The following table gives the density, lattice parameter c and effective electron mass for 7 crystals of space group Cmmm. These values come from revPBE calculations carried out in SIESTA 5.4.2.

| crystal | density (g/cm³) | c (Å) | electron mass (mₑ) |
|---|---|---|---|
| Sr2Cl2O | 3.5 | 3.51 | 0.66 |
| BaCa2Ti3O9 | 4.5 | 3.95 | 0.58 |
| BaSr2Ti3O9 | 5.2 | 3.99 | 0.59 |
| TiSiO4 | 4.1 | 2.82 | 0.81 |
| ZrGeO4 | 5.3 | 3.12 | 0.32 |
| MgZnF4 | 3.7 | 3.20 | 0.51 |
| HfGeO4 | 7.5 | 3.11 | 0.29 |

The effective electron mass spans from 0.29 mₑ for HfGeO4 to 0.81 mₑ for TiSiO4. Where the effective electron mass is larger, the density is usually lower. Compared with MgZnF4, BaSr2Ti3O9 has a larger effective electron mass (0.59 mₑ against 0.51 mₑ) but a higher density (5.2 g/cm³ against 3.7 g/cm³), contrary to the trend. Crystals that contain titanium, 3 in number, have a mean effective electron mass of 0.66 mₑ, whereas the others have one of 0.45 mₑ.

Volumes from revPBE are usually slightly larger than measured ones, so the densities are slightly too low.